For 10 sulfur vacancies in crystals that contain sulfur, we calculated the density of states near the Fermi level and defect formation energy with PBE+D3(BJ), using VASP. The results are collected in the table that follows.

| crystal | crystal structure | defect | DOS within 0.4 eV of the Fermi level (states/eV per atom) | defect formation energy (eV) |
|---|---|---|---|---|
| TiReMo2S8 | Pmm2 | S vacancy (next to 1 Mo and 2 Ti), cell of 23 atoms | 0.379 | 2.55 |
| LiTi3S6 | P-3m1 | S vacancy (site 3 of 3), cell of 39 atoms | 0.456 | 3.89 |
| TiMoSe2S2 | P3m1 | S vacancy (site 2 of 4), cell of 35 atoms | 0.342 | 3.58 |
| ReMo3S8 | Imm2 | S vacancy (site 4 of 4), cell of 23 atoms | 0.192 | 1.98 |
| HfSeS | P-6m2 | S vacancy, cell of 23 atoms | 0.193 | 2.04 |
| ZrTi2Se5S | P3m1 | S vacancy, cell of 35 atoms | 0.369 | 3.73 |
| NbWS4 | R3m | S vacancy (site 1 of 4), cell of 23 atoms | 0.413 | 3.78 |
| Pt3Se4S2 | R3 | S vacancy (site 2 of 2), cell of 35 atoms | 0.248 | 1.88 |
| P4Se3S3 | Cm | S vacancy (2-fold site), cell of 29 atoms | 0.238 | 1.77 |
| TaWSe2S2 | P3m1 | S vacancy (next to 3 W), cell of 23 atoms | 0.409 | 3.93 |

Crystals with a higher density of states near the Fermi level tend to have a higher defect formation energy as well. One exception is the S vacancy in Pt3Se4S2. Its density of states near the Fermi level of 0.248 states/eV per atom is higher than the 0.193 states/eV per atom of the S vacancy in HfSeS, but its defect formation energy, at 1.88 eV, is lower than that of the S vacancy in HfSeS, at 2.04 eV. Likewise, when the S vacancy in P4Se3S3 is compared with the S vacancy in ReMo3S8, the density of states near the Fermi level is higher for the S vacancy in P4Se3S3 (0.238 states/eV per atom, against 0.192 states/eV per atom for the S vacancy in ReMo3S8), but the defect formation energy of the S vacancy in P4Se3S3 is lower than that of the S vacancy in ReMo3S8, with 1.77 eV against 1.98 eV.

The defects are neutral, and the energies listed assume that atoms are exchanged with the pure elements.